**Table of density of states near the Fermi level and maximum atomic spin moment for films that contain iron**

For 10 films that contain iron I computed the density of states near the Fermi level and maximum atomic spin moment with LDA. The calculations were carried out in SIESTA 5.4.2, and the table summarizes the results. The structures used here had been relaxed with PBEsol in advance.

| crystal | crystal structure | film | DOS within 0.2 eV of the Fermi level (states/eV per atom) | max. spin moment of an atom (μB) |
|---|---|---|---|---|
| NbFeCoSi(110) | F-43m | 6.2 Å | 0.9 | 0.02 |
| FeRh(110) | – | 10 Å, Fe at the surface | 1.0 | 3.23 |
| FePd(11-20) | R-3m | 4.0 Å | 1.0 | 3.04 |
| FeNi2Pt(110) | Pmmm | 4.2 Å | 1.1 | 3.01 |
| Fe3Co(100) | Pmma | 4.0 Å | 1.1 | 2.76 |
| Fe2CoNi(110) | Pmmm | 6.1 Å | 1.2 | 2.73 |
| Fe2Ni(110) | Cmme | 5.8 Å | 1.2 | 2.85 |
| ZnCrFeCo(110) | F-43m | 4.1 Å | 1.3 | 2.74 |
| MnFe3NiPt(110) | P4mm | 5.4 Å | 1.3 | 3.72 |
| FeCo2Ni(110) | P4/mmm | 3.5 Å | 1.5 | 2.94 |

Across this set, the density of states near the Fermi level does not follow the maximum atomic spin moment in any clear way.